Here are the calculated band gaps for 8 crystals with the zinc-blende structure, obtained with PBE+D3(BJ) in the unnamed plane-wave code. The mean atomic mass column comes from the formula, not from the calculations.

```
crystal  mean atomic mass (u)  band gap (eV)
BeS                     20.54           3.06
BaS                     84.70           2.79
MnS                     43.50           0.00
LiBr                    43.42           5.11
LiF                     12.97           7.88
NaCl                    29.22           4.98
GaSb                    95.74           0.00
TiB                     29.34           0.00
```

For MnS and LiBr, the mean atomic mass hardly differs (43.50 u, 43.42 u), while the band gap does (0.00 eV, 5.11 eV). The mean atomic mass and the band gap mostly run opposite: where the mean atomic mass is higher, the band gap tends to be smaller. An exception is BaS: its mean atomic mass is higher than that of TiB (84.70 u against 29.34 u), yet its band gap is larger (2.79 eV against 0.00 eV).